For 8 crystals of three elements, the density, mean nearest-neighbour distance and effective hole mass given below were calculated with r2SCAN in the unnamed plane-wave code.

```
crystal,structure,density (g/cm³),mean nearest-neighbour distance (Å),hole mass (mₑ)
HfSnS4,Cm,4.556,2.451,1.389
LaTeF,P6_3mc,5.601,2.759,0.921
Y3Sc4N7,C2/m,5.035,2.266,0.371
Zr3TiO8,I-42m,5.614,1.981,1.711
LaScO3,P3m1,5.542,2.189,1.960
SrHgO2,Pnma,8.404,2.287,0.690
NaAlO2,P4_12_12,2.736,1.890,2.456
CsGeI3,R3m,4.369,3.045,0.172
```

At the top of the density scale stands SrHgO2 with 8.404 g/cm³, at the bottom NaAlO2 with 2.736 g/cm³. No consistent trend links the density to the effective hole mass here.